Table of mean nearest-neighbour distance, Young's modulus and formation energy for crystals of space group Imma that contain nitrogen

We ran PET-OMat-S calculations in UPET on 6 crystals of space group Imma that contain nitrogen, and the table shows the resulting mean nearest-neighbour distance, Young's modulus and formation energy.

| crystal | mean nearest-neighbour distance (Å) | Young's modulus (GPa) | formation energy (eV/atom) |
|---|---|---|---|
| TiCrN2 | 2.08 | 305.63 | -1.1037 |
| TiMoN | 2.06 | 241.69 | -0.8395 |
| NbCrN2 | 2.11 | 244.13 | -0.6674 |
| Hf2SiN4 | 2.00 | 236.43 | -1.2325 |
| YScN2 | 2.34 | 309.31 | -1.8130 |
| Zr2SiN4 | 2.01 | 205.93 | -1.1386 |

We could not find any clear connection between the mean nearest-neighbour distance and the formation energy in these crystals.